Results for Debye temperature, lattice parameter c and Poisson's ratio of crystals of space group P-62c

The Debye temperature, lattice parameter c and Poisson's ratio of 6 crystals of space group P-62c have been calculated with PET-OMat-S, using UPET. The results are collected in the following table.

| crystal | elastic Debye temperature (K) | c (Å) | Poisson's ratio |
|---|---|---|---|
| HfTi2Te3 | 320 | 7.4540 | 0.2283 |
| Mo3AsP2 | 547 | 6.4977 | 0.2336 |
| Mo3As2P | 502 | 6.6063 | 0.2401 |
| Ca3Ag3AsP2 | 326 | 8.4447 | 0.2518 |
| TaV2C3 | 634 | 5.4912 | 0.2826 |
| NbVCrN3 | 680 | 5.5778 | 0.3040 |

The Debye temperature ranges from 320 K for HfTi2Te3 to 680 K for NbVCrN3. A tendency is seen for the lattice parameter c to fall as the Debye temperature rises: a higher Debye temperature mostly goes with a smaller lattice parameter c. This tendency is not followed by Ca3Ag3AsP2 and HfTi2Te3. Although Ca3Ag3AsP2 has the higher Debye temperature (326 K, compared with 320 K for HfTi2Te3), its lattice parameter c of 8.4447 Å is larger than the 7.4540 Å of HfTi2Te3.